Band gap and electron affinity for a set of films with (11-20) faces

The following table presents calculated values of the band gap and electron affinity for 10 films with (11-20) faces. The calculations were performed in CP2K with LDA. Structural relaxation had been carried out beforehand with HSE06, and the resulting structures were used without further change.

| crystal | crystal structure | film | band gap (eV) | electron affinity (eV) |
|---|---|---|---|---|
| Al2Ga3SbP4(11-20) | R3m | 5.9 Å | 0.18 | 5.1 |
| Ga4InP5(11-20) | R3m | 5.9 Å | 0.46 | 5.1 |
| ZrZnN2(11-20) | P3m1 | 9.8 Å | 2.17 | 2.6 |
| SnPb3O6(11-20) | R-3 | 11.9 Å | 0.88 | 4.6 |
| Y2ZnNiO6(11-20) | R-3 | 8.1 Å | 0.34 | 6.2 |
| MgTe(11-20) | NiAs type | 8.4 Å | 1.46 | 4.7 |
| Zn2Cd3Te3S2(11-20) | R3m | 4.3 Å | 2.24 | 3.6 |
| Zn3HgS4(11-20) | P3m1 | 9.6 Å | 1.56 | 4.4 |
| InBiO3(11-20) | R3c | 11.7 Å | 2.35 | 4.1 |
| Mg2ZnCdO4(11-20) | P3m1 | 5.0 Å | 1.53 | 4.2 |

Crystals with a larger band gap tend to have a smaller electron affinity, although the relation is not strict. InBiO3(11-20) departs from this tendency: its band gap is larger than that of ZrZnN2(11-20) (2.35 eV against 2.17 eV), yet its electron affinity is larger (4.1 eV against 2.6 eV). Of the crystals in the table, InBiO3(11-20) has the largest band gap (2.35 eV) and Al2Ga3SbP4(11-20) the smallest (0.18 eV).